We calculated the effective hole mass and formation energy of 14 crystals that contain aluminium with LDA, using VASP, and the results are collected in the following table.

| crystal | structure | hole mass (mₑ) | formation energy (eV/atom) |
|---|---|---|---|
| LaLuAl2O6 | Imm2 | 1.0 | −3.772 |
| ScAlN2 | C2/m | 0.5 | −1.859 |
| ScAlN2 | Cm | 0.5 | −1.827 |
| ZnAlBS4 | I-4 | 1.0 | −0.865 |
| AlCdS2Cl | P2/m | 0.8 | −0.860 |
| ZnAlGaSe4 | I-4 | 0.3 | −0.705 |
| ZnAlBiS4 | I-4 | 0.8 | −0.693 |
| Al4GaP5 | Imm2 | 0.3 | −0.565 |
| Al3Ga2P5 | R3m | 0.3 | −0.528 |
| AlGa4As5 | Cm | 0.1 | −0.346 |
| AlGa2In3P6 | Cm | 0.2 | −0.319 |
| AlGa2In2As5 | Cm | 0.1 | −0.289 |
| Al2SbAs | P3m1 | 0.2 | −0.258 |
| Al2GaSb2As | Imm2 | 0.1 | −0.197 |

The data indicate an inverse tendency: where the formation energy is higher, the effective hole mass is mostly smaller. One departure from the trend involves Al2SbAs and AlGa4As5: Al2SbAs has the higher formation energy of the two (−0.258 eV/atom versus −0.346 eV/atom) but the larger effective hole mass (0.2 mₑ versus 0.1 mₑ).

Some of the crystals considered here exist only on paper, and calculations of this type cannot show whether all of them can be made.